I calculated the work function and surface energy of 10 films with (010) faces with r2SCAN in VASP. The results are in the table.

```
crystal	crystal structure	film	work function (eV)	surface energy (J/m²)
ZnNiS4(010)	P2_1/c	11.4 Å	4.924	0.3
RuSb2(010)	Pnnm	6.7 Å	4.851	1.1
PdRuGe2(010)	Pmn2_1	17.4 Å	4.801	2.1
Cu2Pt(010)	P2_1/m	4.0 Å	4.777	2.0
Nb2AsP(010)	Imm2	8.5 Å	4.616	2.7
TaAsO(010)	P2_1/c	11.3 Å	4.585	0.9
IrSnSe(010)	P2_1/c	9.5 Å	4.577	1.2
Cu2SnTe3(010)	Imm2	19.3 Å	4.558	0.3
Ni3Sn3Bi(010)	Cm	6.1 Å	4.446	1.0
Sc2Pt3Si2(010)	Pbam	8.7 Å	3.753	1.9
```

ZnNiS4(010) has the largest work function in the table (4.924 eV). The smallest work function belongs to Sc2Pt3Si2(010) (3.753 eV). In this table the work function and the surface energy show no clear relation. With work functions of 4.616 eV and 4.585 eV, Nb2AsP(010) and TaAsO(010) are close in work function, yet their surface energies of 2.7 J/m² and 0.9 J/m² are not.